**Results for point defects in crystals that contain oxygen: maximum atomic spin moment, distance to the site's neighbours and change in volume per atom**

We report the maximum atomic spin moment, distance to the site's neighbours and change in volume per atom of 11 point defects in crystals that contain oxygen. All values were computed with PBEsol in the unnamed plane-wave code.

```
crystal	crystal structure	defect	max. spin moment of an atom (μB)	mean distance to neighbours (Å)	change in volume (%)
CaTiGeO5	C2/c	Ga-doped, cell of 32 atoms	0.155	1.83	1.3
Ni2SiO4	spinel	Cu-doped, cell of 28 atoms	1.594	2.08	0.3
Al2NiO4	spinel	Li-doped, cell of 28 atoms	1.679	1.94	-1.0
LiNbO3	R-3	Hg-doped, cell of 40 atoms	0.182	2.42	4.8
ZrO2	P2_1/c	6.25% Ru	1.177	2.13	-0.4
TiO2	Imma	V-doped, +3% biaxial strain in the (100) plane, cell of 30 atoms	0.673	1.94	-0.5
La2Si2O7	P2_1/m	25% Bi	0.263	2.10	3.5
SiO2	I-42d	25% Li	0.581	1.92	27.9
La2MgHfO6	P2_1/c	8.33% N	0.621	2.31	0.9
YCuO2	R-3m	Ti-doped, cell of 28 atoms	0.642	2.07	-3.7
MnCr2O4	spinel	Ge-doped, cell of 28 atoms	3.753	1.95	0.2
```

A larger maximum atomic spin moment usually goes with a smaller change in volume per atom in this set. Ge-doped MnCr2O4 and Ti-doped YCuO2 run against this trend. Ge-doped MnCr2O4 has the larger maximum atomic spin moment (3.753 μB against 0.642 μB). Yet its change in volume per atom is larger (0.2 % against −3.7 %).

Among these crystals, the change in volume per atom is largest for SiO2 with 25% Li (27.9 %). It is smallest for Ti-doped YCuO2 (−3.7 %). The 3 crystals that contain silicon have a mean change in volume per atom of 10.6 %. The remaining crystals average 0.2 %.